The following values of formation energy and Poisson's ratio were obtained from PET-MAD-S 1.6 calculations in UPET 0.3.1 for 15 crystals of four elements.

```
crystal     structure  formation energy (eV/atom)  Poisson's ratio
Y2Sc4InN7         R3m                      −1.796             0.21
ZrHfNbN3         P3m1                      −1.684             0.28
ScAl2GaN4          Pm                      −1.412             0.29
Ti4MoC2N3         R3m                      −1.362             0.27
YAl2InN4          I-4                      −1.198             0.32
MgCdHgSe3        P3m1                      −0.826             0.35
HfTiSiGe           Pm                      −0.735             0.24
Li3TlTe2Se     P4/mmm                      −0.677             0.29
Zn2Hg2SeS3       Pmm2                      −0.588             0.35
Ti2V2Si3Ge         Pm                      −0.541             0.26
CdHgSeS        P222_1                      −0.512             0.38
HfSi3Pb2N8         C2                      −0.476             0.29
TiVMoSi6           P2                      −0.467             0.16
TaWMoAs3         Amm2                      −0.245             0.25
Ag6AsPSe8          Pm                      −0.145             0.36
```

The formation energy ranges from −1.796 eV/atom for Y2Sc4InN7 to −0.145 eV/atom for Ag6AsPSe8. The Poisson's ratio and the formation energy show no clear relation in this table. The mean formation energy is −1.321 eV/atom for the 6 crystals that contain nitrogen and −0.526 eV/atom for the others.